Here we look at 13 crystals of space group P3m1. For each one, PBEsol calculations in VASP 6.6.1 gave the Debye temperature, shear modulus, density and longitudinal speed of sound shown in the table.

```
crystal      elastic Debye temperature (K)  shear modulus (GPa)  density (g/cm³)  longitudinal speed of sound (km/s)
MgZn2Cd3S6                          263.45                20.75              4.2                                 4.7
GaB5As3P3                           619.64                90.25              4.4                                 7.5
Al3BiSbAs                           262.88                27.89              4.8                                 4.3
AlIn3SbAs3                          236.37                24.67              5.3                                 4.1
MoSiC2                              580.23                82.35              5.4                                 7.9
Ga4B2Sb3As3                         285.43                32.25              5.5                                 4.5
MgSnPbS3                            286.22                32.59              5.5                                 4.4
Zn3Te2Se                            236.13                24.95              5.6                                 3.9
Al2GaIn3N6                          493.27                71.26              5.8                                 6.6
InBSbN                              344.46                45.19              6.3                                 5.0
Pb3TeSeS                            204.25                29.50              8.2                                 3.3
AuPdSnSb                            203.25                29.85             10.6                                 3.7
TaVC                                486.94               128.63             11.1                                 6.1
```

The highest shear modulus in the table belongs to TaVC (128.63 GPa), the lowest to MgZn2Cd3S6 (20.75 GPa). Crystals with a higher shear modulus mostly have a higher Debye temperature as well. An exception is AuPdSnSb: its shear modulus is higher than that of MgZn2Cd3S6 (29.85 GPa against 20.75 GPa), yet its Debye temperature is lower (203.25 K against 263.45 K).

Some of these crystals exist only on paper, and calculations like these do not show which of them can be made.